Table of mean nearest-neighbour distance, density and minimum direct gap for elemental crystals

The mean nearest-neighbour distance, density and minimum direct gap in the following table are calculated values. They were obtained with HSE06+D3 in VASP for 8 elemental crystals.

| crystal | structure | mean nearest-neighbour distance (Å) | density (g/cm³) | minimum direct gap (eV) |
|---|---|---|---|---|
| Se | R-3 | 2.344 | 4.425 | 2.6 |
| Kr | fcc | 4.305 | 2.549 | 8.6 |
| Kr | bcc | 4.158 | 2.514 | 8.6 |
| S | P3_221 | 2.041 | 1.983 | 3.6 |
| N | P4_2/mnm | 1.102 | 1.107 | 9.4 |
| N | P-1 | 1.102 | 1.106 | 9.4 |
| N | R-3c | 1.102 | 1.105 | 9.6 |
| N | Immm | 1.102 | 1.093 | 9.7 |

The highest density in the table belongs to Se and the lowest density to N (Immm). In most cases, the crystals whose minimum direct gap is larger are those whose density is lower.

Not every pair fits. Take Kr (fcc) (minimum direct gap 8.6 eV, density 2.549 g/cm³) and S (minimum direct gap 3.6 eV, density 1.983 g/cm³): Kr (fcc) has the larger minimum direct gap, yet its density is higher. The 4 crystals that contain nitrogen have a mean density of 1.103 g/cm³, the others one of 2.868 g/cm³.